### Calculated ionisation energy, effective electron mass and effective hole mass for single layers

This section reports calculated ionisation energy, effective electron mass and effective hole mass for 8 single layers. All values come from PBEsol+D3(BJ) calculations carried out in GPAW. Each structure had already been relaxed with PBE+D3(BJ), and these calculations were performed on the resulting geometries.

| crystal | ionisation energy (eV) | electron mass (mₑ) | hole mass (mₑ) |
|---|---|---|---|
| CaBiS2F | 4.97 | 0.10 | 0.083 |
| BiSbTe2Se | 5.01 | 0.10 | 0.274 |
| Sb2Te2O | 4.47 | 0.78 | 0.506 |
| Bi2Sb4Te6Se3 | 4.98 | 0.10 | 0.523 |
| TeO2 | 5.62 | 0.46 | 0.675 |
| SbAsI6 | 5.80 | 0.38 | 1.162 |
| Bi2Sb4Te3Se6 | 5.36 | 0.10 | 1.486 |
| InTe | 5.51 | 0.14 | 3.400 |

In terms of ionisation energy, SbAsI6 (5.80 eV) and Sb2Te2O (4.47 eV) mark the two ends of the range. There is a general tendency for the effective hole mass to be larger where the ionisation energy is higher, although the pattern is not strict. TeO2 and Bi2Sb4Te3Se6 illustrate an exception: the ionisation energy of TeO2 (5.62 eV) is higher than that of Bi2Sb4Te3Se6 (5.36 eV), but the effective hole mass of TeO2 (0.675 mₑ) is smaller than that of Bi2Sb4Te3Se6 (1.486 mₑ).